Below are 10 crystals of space group P4/mmm that contain nickel. Their elastic constant C44, bulk modulus, volume per atom and density were computed at the EAM level with LAMMPS 22 Jul 2025.

```
crystal,C44 (GPa),bulk modulus (GPa),volume per atom (Å³),density (g/cm³)
Fe5Co4Ni,123.66,174,11.40,8.353
CoNi6Cu,118.58,174,11.04,8.922
Fe2Ni9Pt,116.56,176,11.16,10.354
FeCoNi5Pt,113.15,182,11.24,11.143
Co2NiCu3,98.51,146,11.40,8.917
Fe5Co2Ni3,98.01,140,11.36,8.379
Fe4Ni3Pt,96.81,154,11.49,10.744
Fe2CoNi4Pd,96.38,152,11.71,9.075
Fe4CoNi2Pt,94.43,156,11.51,10.723
Fe4CoNi2Cu,91.54,136,11.51,8.356
```

Compare any two crystals in the table. In most cases, the one with the larger volume per atom has the lower elastic constant C44. An exception to the trend: Fe5Co4Ni has a larger volume per atom than FeCoNi5Pt (11.40 Å³ against 11.24 Å³), but a higher elastic constant C44 (123.66 GPa against 113.15 GPa). The elastic constant C44 ranges from 91.54 GPa for Fe4CoNi2Cu to 123.66 GPa for Fe5Co4Ni. So Fe5Co4Ni has the highest value, and Fe4CoNi2Cu has the lowest. These results do not show which crystals can actually be made. Some of the crystals are known only from calculations.